Calculations with revPBE, run in Elk 10.4.9, provide the density of states near the Fermi level and Fermi velocity of the 12 crystals that contain niobium listed below. The crystal structures used in these calculations had previously been relaxed with PBEsol. Such calculations leave open whether every crystal listed can be made. Some exist only on paper.

```
crystal	DOS within 0.2 eV of the Fermi level (states/eV per atom)	mean Fermi velocity (×10⁵ m/s)
NbRu (Cmmm)	1.209	4.52
NbRu (P4/mmm)	1.158	4.67
Nb2CuRu (P4/mmm)	0.799	3.32
NbN (zinc blende)	0.673	3.80
TiNbAsC (P4/mmm)	0.544	5.47
TiNbPC (P4/mmm)	0.494	5.96
NbC (zinc blende)	0.487	5.42
NbN (rock salt)	0.477	8.55
Nb2CN (P4/mmm)	0.416	8.31
TiNbCN (P4/mmm)	0.380	7.19
NbWC (P3m1)	0.357	6.34
NbN (NiAs type)	0.198	4.73
```

The Fermi velocity is highest for NbN (rock salt), with 8.55 ×10⁵ m/s, and lowest for Nb2CuRu, with 3.32 ×10⁵ m/s. As a rule, those crystals whose Fermi velocity is higher have a density of states near the Fermi level that is lower.

Not every pair follows the trend. NbN (rock salt), whose Fermi velocity is higher than that of NbN (NiAs type) (8.55 ×10⁵ m/s versus 4.73 ×10⁵ m/s), has a density of states near the Fermi level of 0.477 states/eV per atom, which is higher than the 0.198 states/eV per atom found for NbN (NiAs type). For NbRu (P4/mmm) the Fermi velocity is 4.67 ×10⁵ m/s and for NbN (NiAs type) it is 4.73 ×10⁵ m/s, nearly the same value, but the density of states near the Fermi level is 1.158 states/eV per atom for the former and 0.198 states/eV per atom for the latter. Those 3 crystals in the table that contain ruthenium average 4.17 ×10⁵ m/s in Fermi velocity, while the others average 6.20 ×10⁵ m/s.